### Crystals that contain barium compared by minimum direct gap and mean nearest-neighbour distance

The minimum direct gap and mean nearest-neighbour distance of 8 crystals that contain barium were calculated with VASP at the PBE level and are collected in the table. The mean atomic mass follows from the formula alone and needs no calculation.

\begin{tabular}{lrrrr}
\hline
crystal & structure & mean atomic mass (u) & minimum direct gap (eV) & mean nearest-neighbour distance (Å) \\
\hline
BaSrCd4As4 & P-3m1 & 97 & 0.146 & 2.870 \\
BaPbBr2F2 & R-3m & 90 & 2.781 & 2.901 \\
BaZnSe2 & P3m1 & 90 & 0.968 & 2.658 \\
BaZrHfPbO6 & Pmmm & 71 & 3.612 & 2.265 \\
Ba3PbF8 & Pm-3m & 64 & 5.780 & 2.646 \\
Ba2SrTi2SnO9 & Cmmm & 48 & 2.365 & 2.157 \\
BaLiF3 & cubic perovskite & 40 & 6.667 & 2.182 \\
Ba2TiSi2O8 & P4bm & 39 & 3.908 & 1.804 \\
\hline
\end{tabular}

Crystals with a higher mean atomic mass tend to have a larger mean nearest-neighbour distance as well. One exception is BaSrCd4As4, whose mean atomic mass of 97 u is higher than the 90 u of BaPbBr2F2, whilst its mean nearest-neighbour distance, 2.870 Å, is smaller than 2.901 Å. Of these crystals, BaPbBr2F2 has the largest mean nearest-neighbour distance, at 2.901 Å, whilst Ba2TiSi2O8 has the smallest mean nearest-neighbour distance, at 1.804 Å.